The table lists the volume per atom, formation energy and Fermi velocity of 9 crystals of four elements. All values were calculated with AM05 in VASP.

| crystal | structure | volume per atom (Å³) | formation energy (eV/atom) | mean Fermi velocity (×10⁵ m/s) |
|---|---|---|---|---|
| SnGeSiC | Pmm2 | 18.037 | 0.4173 | 8.05 |
| TiAlCuPt | F-43m | 14.071 | −0.7148 | 2.56 |
| CdHgAsCl | P3m1 | 30.191 | −0.2175 | 3.25 |
| TiMoCN | R3m | 9.762 | −0.7965 | 5.32 |
| CdHgSbCl | P3m1 | 34.141 | −0.1886 | 3.87 |
| MnInNiSn | F-43m | 17.261 | 0.3435 | 4.09 |
| TiGeSnC | P3m1 | 18.322 | 0.5006 | 2.75 |
| TiAlNiCu | F-43m | 12.763 | −0.4917 | 3.10 |
| TiAlCuRh | F-43m | 13.634 | −0.6128 | 2.77 |

Sorting by formation energy roughly sorts by volume per atom too. Crystals with a higher formation energy mostly have a larger volume per atom. Compare SnGeSiC and CdHgAsCl. SnGeSiC has the higher formation energy, 0.4173 eV/atom against −0.2175 eV/atom. But its volume per atom is smaller, 18.037 Å³ against 30.191 Å³. TiGeSnC and CdHgSbCl also break the trend. Formation energy: 0.5006 eV/atom for TiGeSnC, −0.1886 eV/atom for CdHgSbCl. Volume per atom: 18.322 Å³ for TiGeSnC, 34.141 Å³ for CdHgSbCl. So TiGeSnC has the higher formation energy but the smaller volume per atom. The formation energy is highest for TiGeSnC and lowest for TiMoCN. The values are 0.5006 eV/atom and −0.7965 eV/atom.